### Minimum direct gap, electron affinity and ionisation energy in a set of films that contain oxygen

For 6 films that contain oxygen, the minimum direct gap, electron affinity and ionisation energy were obtained from HSE03 calculations carried out with VASP, and the results are collected in the following table. Before the calculations, the structures were relaxed with r2SCAN.

```
crystal,crystal structure,film,minimum direct gap (eV),electron affinity (eV),ionisation energy (eV)
HfGeN2O(010),Cc,12.3 Å,2.71,2.7,5.414
TiSiO4(010),Cmmm,12.6 Å,2.31,6.2,8.521
Zn2AgBO4(100),I-42m,9.5 Å,1.88,5.2,7.123
NbInO4(001),P2/c,5.1 Å,4.07,4.0,7.803
ScOF(010),P2_1/c,5.1 Å,3.31,1.3,4.554
BiVO4(001),I4_1/a,8.7 Å,2.91,5.0,7.869
```

Among the crystals in the table, NbInO4(001) has the largest minimum direct gap, at 4.07 eV, while Zn2AgBO4(100) has the smallest, at 1.88 eV. As a rule, those crystals whose electron affinity is larger have a minimum direct gap that is smaller. Not every pair follows the trend. TiSiO4(010), whose electron affinity is larger than that of Zn2AgBO4(100) (6.2 eV versus 5.2 eV), has a minimum direct gap of 2.31 eV, which is larger than the 1.88 eV found for Zn2AgBO4(100).